# Values of densities of states near the Fermi level for crystals of space group P3m1 that contain nitrogen

Calculations with r2SCAN+rVV10 in VASP 6.6.1 gave densities of states near the Fermi level for 8 crystals of space group P3m1 that contain nitrogen. The table collects the results. Before these calculations, all structures were relaxed with PBE. The mean atomic mass is taken from the formula, not from the calculations.

| crystal | mean atomic mass (u) | DOS within 0.2 eV of the Fermi level (states/eV per atom) |
|---|---|---|
| ZrTaN2 | 75 | 0.677 |
| TaMoN2 | 76 | 0.548 |
| TaVN2 | 65 | 0.439 |
| ZrHfWN3 | 83 | 0.434 |
| Hf2VCN2 | 75 | 0.376 |
| ZrHfAlN3 | 56 | 0.161 |
| Al2Ga2AsN3 | 39 | 0.129 |
| AlGa2BAs2N2 | 44 | 0.065 |

The density of states near the Fermi level and the mean atomic mass tend to rise together in this table. One exception is ZrTaN2. Its density of states near the Fermi level of 0.677 states/eV per atom exceeds the 0.434 states/eV per atom of ZrHfWN3. Its mean atomic mass, 75 u, is nevertheless lower than the 83 u of ZrHfWN3. The mean density of states near the Fermi level is 0.118 states/eV per atom for crystals that contain aluminium. There are 3 of them. The remaining crystals average 0.495 states/eV per atom. The density of states near the Fermi level is highest for ZrTaN2 (0.677 states/eV per atom). It is lowest for AlGa2BAs2N2 (0.065 states/eV per atom). The crystals TaVN2 and ZrHfWN3 have nearly the same density of states near the Fermi level, 0.439 states/eV per atom and 0.434 states/eV per atom. Their mean atomic mass differs clearly, with 65 u for TaVN2 and 83 u for ZrHfWN3.